For each of 14 crystals of space group R-3 the table gives elastic constant C12, elastic constant C13 and transverse speed of sound from PET-MAD-S 1.6 calculations run in UPET.

| crystal | C12 (GPa) | C13 (GPa) | transverse speed of sound (km/s) |
|---|---|---|---|
| TeSO6 | -6.15 | 107.1 | 5.31 |
| Li6MoO6 | 70.58 | 60.8 | 4.08 |
| PdSnH6 | 3.10 | 24.9 | 2.00 |
| Zr3CN | 92.37 | 99.2 | 3.96 |
| Li2SbPO6 | 61.02 | 136.6 | 5.12 |
| Li2VSbO6 | 61.88 | 116.1 | 4.68 |
| GaInS3 | 80.00 | 53.6 | 2.44 |
| TiCu2WO6 | 177.47 | 155.4 | 3.36 |
| LiBiBr6 | 8.47 | 11.3 | 0.86 |
| LiBiF6 | -3.62 | 12.8 | 2.02 |
| CaPdBr6 | 15.10 | 21.4 | 1.65 |
| LiBiCl6 | 5.80 | 10.3 | 1.71 |
| TiZnI6 | 12.98 | 15.8 | 1.55 |
| Li2MoGeSe6 | 22.71 | 37.1 | 1.92 |

On the whole, the transverse speed of sound is higher for crystals whose elastic constant C13 is higher. An exception: TiCu2WO6 has a higher elastic constant C13 than TeSO6 (155.4 GPa against 107.1 GPa), yet its transverse speed of sound is lower (3.36 km/s against 5.31 km/s). A further exception is CaPdBr6 compared with LiBiF6. The elastic constant C13 of CaPdBr6 (21.4 GPa) is higher than that of LiBiF6 (12.8 GPa), but its transverse speed of sound (1.65 km/s) is lower than that of LiBiF6 (2.02 km/s). If the table is split, the 5 crystals that contain oxygen come to a mean elastic constant C13 of 115.2 GPa, the rest to 31.8 GPa. The highest elastic constant C13 belongs to TiCu2WO6, at 155.4 GPa, and the lowest elastic constant C13 to LiBiCl6, at 10.3 GPa.

Some of these crystals exist only on paper, and calculations of this kind do not show which of them can be made.